The following table covers 7 crystals that contain manganese. It shows their calculated maximum atomic spin moments, obtained with r2SCAN in VASP. A different method, PBE+U, was used to relax the structures first. Unlike the other columns, the mean atomic mass was not computed. It is simply read off from the formula.

```
crystal           max. spin moment of an atom (μB)  mean atomic mass (u)
Y4Mn3ZnO12 (P-1)                              3.75                 38.89
Nb4Mn3O13 (Cm)                                4.47                 37.22
BaMnCuF7 (C2/c)                               3.73                 38.88
MnAgOF3 (P2_1)                                3.17                 39.30
KMn2Ag7O6 (C2/m)                              3.59                 62.50
Mn4Al6WO16 (I-4)                              4.53                 30.42
Na3LiMnO3 (Cc)                                4.29                 22.36
```

On the whole, a higher mean atomic mass goes with a smaller maximum atomic spin moment in this table. A few crystals may not follow this. Not every pair fits. Compare Y4Mn3ZnO12 (mean atomic mass 38.89 u, maximum atomic spin moment 3.75 μB) with BaMnCuF7 (mean atomic mass 38.88 u, maximum atomic spin moment 3.73 μB). The mean atomic mass is higher for Y4Mn3ZnO12, and yet the maximum atomic spin moment is larger. The maximum atomic spin moment is largest for Mn4Al6WO16 (4.53 μB) and smallest for MnAgOF3 (3.17 μB).